Crystals of three elements: volume per atom and density

Calculations with vdW-DF-C09 in SIESTA give the volume per atom and density of the 14 crystals of three elements shown in the table. Mean atomic masses derive from the formulas, not from the calculations.

```
crystal            mean atomic mass (u)  volume per atom (Å³)  density (g/cm³)
Pt2IrTe6 (C2/m)                     150                  24.9             10.0
TaNbP2 (P-6m2)                       84                  15.7              8.9
BiSbTe3 (C2/m)                      143                  33.4              7.1
Ge3Sn3N8 (R3)                        49                  13.1              6.2
GeSb2Se4 (R-3m)                      90                  24.6              6.1
BaNi2P2 (I4/mmm)                     63                  17.8              5.9
CaAgGe (P-62m)                       74                  20.9              5.9
VInO4 (Cmmm)                         38                  11.4              5.6
SrGaSn (P6_3/mmc)                    92                  27.8              5.5
Zn2In2S5 (P-3m1)                     58                  19.3              5.0
LiCo3O6 (C2/m)                       28                   9.6              4.8
Al3InAs4 (P-43m)                     62                  24.5              4.2
CuSi2P3 (Imm2)                       35                  18.1              3.3
Mg2TeS (P3m1)                        52                  28.0              3.1
```

The highest density, 10.0 g/cm³, belongs to Pt2IrTe6, the lowest, 3.1 g/cm³, to Mg2TeS. Crystals with a higher mean atomic mass generally have a higher density. SrGaSn departs from this: its mean atomic mass is higher than that of Ge3Sn3N8 (92 u against 49 u), yet its density is lower (5.5 g/cm³ against 6.2 g/cm³). More room per atom, 27.8 Å³ in SrGaSn against 13.1 Å³ in Ge3Sn3N8, accounts for the lower density of SrGaSn, despite its heavier atoms.